Crystals of space group P-4m2, calculated band gap, volume per atom and density

Listed: band gap, volume per atom and density of 9 crystals of space group P-4m2. All values were calculated with r2SCAN in GPAW 26.7.0.

```
crystal     band gap (eV)  volume per atom (Å³)  density (g/cm³)
SiC3                 1.65                  8.00              3.3
TiSi3C4              1.37                 11.07              3.4
AlGaIn2As4           0.74                 25.49              5.1
SiSnC2               1.43                 12.93              5.5
In2PN                0.00                 20.19              5.6
GaInBiAs             0.00                 30.04              6.5
TiV3Cr8              0.00                 12.62              6.8
HgPbSe2              0.40                 34.63              6.8
ReW7                 0.00                 16.00             19.1
```

A larger band gap tends to go with a lower density, though not in every case. Against the tendency, the density of HgPbSe2 is higher than that of In2PN (6.8 g/cm³ against 5.6 g/cm³), although HgPbSe2 has the larger band gap (0.40 eV against 0.00 eV). Mean band gap: 1.48 eV for the 3 crystals that contain carbon, 0.19 eV for all others.